### Computed work function, density of states near the Fermi level and surface energy for films that contain platinum

Listed here are the work function, density of states near the Fermi level and surface energy of 9 films that contain platinum. Each value was computed with PBE in the unnamed plane-wave code.

\begin{tabular}{lrrrrr}
\hline
crystal & crystal structure & film & work function (eV) & DOS within 0.2 eV of the Fermi level (states/eV per atom) & surface energy (J/m²) \\
\hline
NiPtGe2(010) & Pmn2\_1 & 11.2 Å & 4.65 & 0.377 & 1.5 \\
Li2Ga4PtRh(10-10) & R-3m & 5.0 Å & 3.87 & 0.432 & 0.9 \\
NiPtSi2(100) & Pmn2\_1 & 7.0 Å & 4.84 & 0.435 & 1.6 \\
Fe3Co2Pt(100) & P2/m & 19.0 Å & 4.86 & 0.749 & 1.8 \\
Y2ZnPt(110) & P4/mmm & 10.1 Å & 3.35 & 0.814 & 1.0 \\
Ni3Pt(100) & C2/m & 12.7 Å & 5.21 & 1.661 & 1.8 \\
PtRu2(001) & Immm & 8.3 Å & 4.27 & 1.721 & 3.1 \\
PtRh(101) & P4/mmm & 15.8 Å & 5.42 & 1.915 & 1.7 \\
Hf4CdPt(100) & C2/m & 5.8 Å & 3.85 & 2.126 & 2.6 \\
\hline
\end{tabular}

Crystals with a higher surface energy mostly have a higher density of states near the Fermi level too. Compare NiPtSi2(100) and Y2ZnPt(110). The surface energy is higher for NiPtSi2(100) (1.6 J/m²) than for Y2ZnPt(110) (1.0 J/m²). The density of states near the Fermi level is lower for NiPtSi2(100) (0.435 states/eV per atom) than for Y2ZnPt(110) (0.814 states/eV per atom).